# Crystals of four elements: Young's modulus and bulk modulus

Table of Young's modulus and bulk modulus for 12 crystals of four elements. The calculations were done in VASP with PBE. The mean atomic mass is not a calculated result. It follows directly from the formula.

| crystal | structure | Young's modulus (GPa) | mean atomic mass (u) | bulk modulus (GPa) |
|---|---|---|---|---|
| Zr2Rh2BiSb | R3m | 150 | 119.83 | 129.7 |
| MgHgTeSe | Pmm2 | 36 | 107.87 | 38.0 |
| Al2Ga2InSb5 | Imm2 | 68 | 91.70 | 46.1 |
| Cs2GePbCl6 | P4/mmm | 29 | 75.84 | 23.4 |
| SrCdPCl | Pmm2 | 28 | 66.61 | 32.5 |
| Ba2GdSbO6 | Fm-3m | 183 | 64.97 | 126.6 |
| GaCuSeS | Cc | 83 | 61.08 | 66.9 |
| Ca2ZrHfS6 | R3 | 69 | 54.22 | 67.5 |
| TiMoCS | P-6m2 | 225 | 46.97 | 190.2 |
| LuSc2AlO6 | R3 | 211 | 38.79 | 176.9 |
| Li2TaNbO6 | P4/m | 243 | 38.37 | 147.2 |
| Na2NbSbO6 | R3 | 91 | 35.66 | 74.2 |

- The Young's modulus runs from 28 GPa for SrCdPCl up to 243 GPa for Li2TaNbO6.
- There is a general tendency for a higher Young's modulus to come with a higher bulk modulus.
- Cs2GePbCl6 and SrCdPCl don't fit this. The Young's modulus of Cs2GePbCl6 is higher (29 GPa vs. 28 GPa), but its bulk modulus of 23.4 GPa is lower than the 32.5 GPa of SrCdPCl.
- Among the crystals, 4 contain oxygen. Their mean Young's modulus is 182 GPa, against 86 GPa for the remaining ones.